Below are volume per atom and formation energy for 12 crystals that contain phosphorus, as obtained from calculations with PBEsol in VASP 6.6.1.

```
crystal,structure,volume per atom (Å³),formation energy (eV/atom)
In2B2AsP3,Pm,18.275,0.222
BiP,R3m,24.822,0.060
CdHgP4,F222,21.794,-0.043
Ga2Sb2As3P,Cm,23.616,-0.062
AlInB4As2P4,P-4m2,15.556,-0.063
Ga4AsP3,R-3m,17.033,-0.063
In7As2P5,Imm2,26.175,-0.197
Ga2AsP,Cm,21.318,-0.341
AlGa3As2P2,Pm,21.407,-0.383
Al2AsP,F-43m,21.657,-0.496
Rb4PBr,P-6m2,36.491,-0.664
Ta6AsP5,P-62m,15.665,-0.860
```

- No clear relation between formation energy and volume per atom is seen in this table.
- The formation energy ranges from -0.860 eV/atom for Ta6AsP5 to 0.222 eV/atom for In2B2AsP3.
- Separating the 3 crystals that contain indium from the others gives mean formation energies of -0.013 eV/atom and -0.317 eV/atom, respectively.

Whether each of these crystals can actually be made is not established by calculations of this kind, and some are known only on paper.